# Calculated band gaps of crystals of space group P3m1 that contain selenium

The following data cover 9 crystals of space group P3m1 that contain selenium. Their band gaps were calculated with PBE, using SIESTA. Before these calculations, the crystal structures were relaxed with PBEsol. The mean atomic mass requires no calculation, being determined by the formula.

| crystal | mean atomic mass (u) | band gap (eV) |
|---|---|---|
| Zn2HgTe2Se | 110.9 | 0.0 |
| Cu3TeSe2 | 79.4 | 0.0 |
| HgCdSe2 | 117.7 | 0.0 |
| Cd4HgSe5 | 104.5 | 0.2 |
| Cd8Te3Se5 | 104.8 | 0.3 |
| ZnCdSeS | 72.2 | 0.8 |
| Cd6SeS5 | 76.1 | 1.0 |
| Zn6SeS5 | 52.6 | 2.0 |
| Mg6SeS5 | 32.1 | 3.0 |

Averaged over the 4 crystals that contain sulfur, the band gap is 1.7 eV. For the others the mean is 0.1 eV. Where the mean atomic mass is higher, the band gap is generally smaller. The tendency does not hold for Cd8Te3Se5 and Cu3TeSe2. Here the crystal with the higher mean atomic mass, Cd8Te3Se5 (104.8 u against 79.4 u), has the larger band gap (0.3 eV against 0.0 eV).

Band gaps calculated with PBE are usually smaller than measured ones.